### Computed band gaps of crystals of space group Pmc2_1

The table below lists band gaps for 13 crystals of space group Pmc2_1. These are calculated values, obtained with PBEsol using Quantum ESPRESSO. For the structures themselves, a relaxation with PBE was done first, and these calculations start from it. The mean atomic mass in the table is not a calculated result. It follows directly from the formula.

\begin{tabular}{lrr}
\hline
crystal & band gap (eV) & mean atomic mass (u) \\
\hline
ZrSiO4 & 4.4 & 31 \\
TaGaO4 & 2.9 & 52 \\
MgZnS2 & 2.5 & 38 \\
Cu2IF & 1.1 & 68 \\
Cu2ICl & 0.7 & 72 \\
Cu2IBr & 0.6 & 83 \\
GaInN2 & 0.4 & 53 \\
VNiPt2Si2 & 0.0 & 93 \\
Ta2NbP3 & 0.0 & 91 \\
Co2SiGe & 0.0 & 55 \\
Pt2SiGe & 0.0 & 123 \\
NiPdGe2 & 0.0 & 78 \\
Ni2SiGe & 0.0 & 55 \\
\hline
\end{tabular}

In most cases, a crystal whose mean atomic mass is higher has a band gap that is smaller. An example that does not fit is Cu2IBr against Co2SiGe: 83 u against 55 u in mean atomic mass, but 0.6 eV against 0.0 eV in band gap, so the band gap of Cu2IBr is larger. Averaged over the 4 entries that contain germanium, the band gap is 0.0 eV, compared with 1.4 eV for the remaining ones.

As is usual for PBEsol, the band gaps here are likely smaller than what would be measured.